Calculations with r2SCAN+D4, performed in the unnamed plane-wave code, provide the longitudinal speed of sound, Poisson's ratio and elastic constant C12 of 6 crystals with the zinc-blende structure, which are shown in the table.

```
crystal  longitudinal speed of sound (km/s)  Poisson's ratio  C12 (GPa)
BAs                                     7.9           0.1339         69
AlAs                                    6.1           0.2565         57
GaAs                                    5.1           0.2344         52
InAs                                    4.2           0.2903         47
CuBr                                    3.5           0.4018         48
AgBr                                    2.6           0.4762         34
```

Of all the entries, AgBr shows the lowest elastic constant C12 and BAs the highest, with values of 34 GPa and 69 GPa respectively. The longitudinal speed of sound and the elastic constant C12 tend to rise together: most crystals with a higher longitudinal speed of sound also have a higher elastic constant C12.

A case that does not fit is that of InAs and CuBr. The longitudinal speed of sound is 4.2 km/s for InAs and 3.5 km/s for CuBr, and the elastic constant C12 is 47 GPa and 48 GPa, so the crystal with the higher longitudinal speed of sound here has the lower elastic constant C12. The series BAs 69 GPa, AlAs 57 GPa, GaAs 52 GPa, InAs 47 GPa differs only in one element, taken from successive rows of the same group, and its elastic constant C12 decreases throughout.